In this example we consider 13 cadmium vacancies. For each of them the maximum shift of a host atom, maximum gap near the Fermi level and defect formation energy were calculated at the PBEsol level using GPAW, and the results are collected in the following table.

\begin{tabular}{lrrrrr}
\hline
crystal & crystal structure & defect & max. shift of a host atom (Å) & max. gap near the Fermi level (eV) & defect formation energy (eV) \\
\hline
CdSe2 & Pa-3 & Cd vacancy, cell of 23 atoms & 0.09 & 0.6 & 1.00 \\
Cd3Te2Se & Pm & Cd vacancy (site 6 of 6), cell of 23 atoms & 0.29 & 0.7 & 2.64 \\
ZnCdTeSe & P3m1 & Cd vacancy, cell of 35 atoms & 0.24 & 0.9 & 2.69 \\
MnCd4S5 & R3m & Cd vacancy (site 1 of 4), cell of 29 atoms & 0.23 & 0.2 & 2.73 \\
CdS & wurtzite & Cd vacancy, cell of 35 atoms & 0.13 & 1.2 & 2.75 \\
Zn2Cd2TeSe3 & P3m1 & Cd vacancy (next to 4 Se), cell of 31 atoms & 0.28 & 0.8 & 2.86 \\
Zn2BeCdS4 & P3m1 & Cd vacancy, cell of 31 atoms & 0.29 & 2.0 & 2.91 \\
Cd4TeSeS2 & R3m & Cd vacancy (next to 1 S and 3 Se), cell of 31 atoms & 0.21 & 0.5 & 2.96 \\
Cd6SeS5 & P3m1 & Cd vacancy (site 6 of 6), cell of 35 atoms & 0.29 & 0.9 & 3.32 \\
Cd2SeS & R3m & Cd vacancy (next to 1 S and 3 Se), cell of 27 atoms & 0.31 & 0.8 & 3.39 \\
CdZnS2 & P3m1 & Cd vacancy (site 2 of 3), cell of 35 atoms & 0.24 & 1.2 & 3.59 \\
Cd4Hg2SeS5 & P3m1 & Cd vacancy (site 4 of 4), cell of 35 atoms & 0.26 & 0.4 & 3.67 \\
Cd5HgS6 & Cm & Cd vacancy (site 1 of 5), cell of 23 atoms & 0.13 & 0.9 & 3.77 \\
\hline
\end{tabular}

- If we compare maximum gap near the Fermi level and defect formation energy, no consistent pattern emerges in this set.
- The defect formation energy ranges from 1.00 eV for the Cd vacancy in CdSe2 to 3.77 eV for the Cd vacancy in Cd5HgS6.
- The 9 crystals that contain sulfur have a mean defect formation energy of 3.23 eV, while the others have a mean of 2.30 eV.